This entry collects formation energy, mean nearest-neighbour distance and minimum direct gap for 6 crystals with the zinc-blende structure. The values come from PBEsol+D3(BJ) calculations carried out in GPAW.

```
crystal  formation energy (eV/atom)  mean nearest-neighbour distance (Å)  minimum direct gap (eV)
GeC                           0.343                                 1.97                     3.52
AlAs                         −0.360                                 2.44                     2.09
AlP                          −0.513                                 2.35                     3.32
AlSb                         −0.039                                 2.64                     1.73
BP                           −0.449                                 1.95                     3.41
SiC                          −0.288                                 1.88                     4.46
```

There is a broad tendency for the minimum direct gap to fall as the mean nearest-neighbour distance rises, with some exceptions. GeC does not follow this pattern: its mean nearest-neighbour distance is larger than that of BP (1.97 Å against 1.95 Å), yet its minimum direct gap is larger (3.52 eV against 3.41 eV). For AlP 2.35 Å, AlAs 2.44 Å, AlSb 2.64 Å, which differ only in one element taken from successive rows of the same group, the mean nearest-neighbour distance rises each time.